This table covers 7 films that contain zirconium. For each, it gives the ionisation energy, band gap and electron affinity. We calculated them with LAK in VASP. These calculations start from structures relaxed beforehand with PBEsol.

```
crystal         crystal structure    film  ionisation energy (eV)  band gap (eV)  electron affinity (eV)
ZrO2(100)                P4_2/nmc   3.6 Å                     6.5            4.1                   2.330
ZrSiC2(11-20)                 R3m   9.9 Å                     3.8            1.0                   2.754
Li2ZrF6(10-10)              P-31m  17.2 Å                     9.4            7.5                   1.882
ZrHfSe4(100)                I-4m2  10.5 Å                     6.0            0.9                   5.114
ZrTiO4(010)                  P2/c   5.1 Å                     8.5            4.3                   4.189
ZrHfO4(100)                  P2_1  10.1 Å                     7.5            3.9                   3.603
ZrSiO4(110)              I4_1/amd   9.4 Å                     8.2            4.8                   3.407
```

The ionisation energy ranges from 3.8 eV for ZrSiC2(11-20) to 9.4 eV for Li2ZrF6(10-10). Crystals with a larger band gap mostly have a higher ionisation energy as well. ZrO2(100) and ZrHfO4(100) go against this trend. ZrO2(100) has the larger band gap of the two, 4.1 eV against 3.9 eV. Yet its ionisation energy is lower: 6.5 eV against 7.5 eV.